In the table below, 9 crystals of space group P2_1/m are listed together with their volume per atom, density and formation energy, which were calculated with PBE using VASP. The mean atomic mass in the table is not a result of the calculations but follows from the formula.

```
crystal     mean atomic mass (u)  volume per atom (Å³)  density (g/cm³)  formation energy (eV/atom)
Al6Te7                      81.2                27.106             4.97                      -0.264
Cd2SnS3                     73.3                22.172             5.49                      -0.468
AlAu                       112.0                17.633            10.55                      -0.409
ZrHfO4                      55.6                11.385             8.11                      -3.468
Y2Si2O7                     31.5                13.183             3.96                      -3.244
TiCo2MoSi2                  53.0                12.787             6.88                      -0.676
Al6S7                       29.7                18.619             2.65                      -0.812
Si2GeSb4                    88.0                33.077             4.42                       0.327
Al6Se7                      55.0                21.692             4.21                      -0.630
```

The smallest volume per atom is obtained for ZrHfO4, with 11.385 Å³, and the largest for Si2GeSb4, with 33.077 Å³. For most entries, a higher formation energy is accompanied by a larger volume per atom.

This does not hold for AlAu and Al6Se7. The formation energy of AlAu is higher (-0.409 eV/atom against -0.630 eV/atom), but its volume per atom is smaller (17.633 Å³ against 21.692 Å³). Along Al6S7 18.619 Å³, Al6Se7 21.692 Å³, Al6Te7 27.106 Å³, where only one element moves down its group, each step is accompanied by a rise in the volume per atom.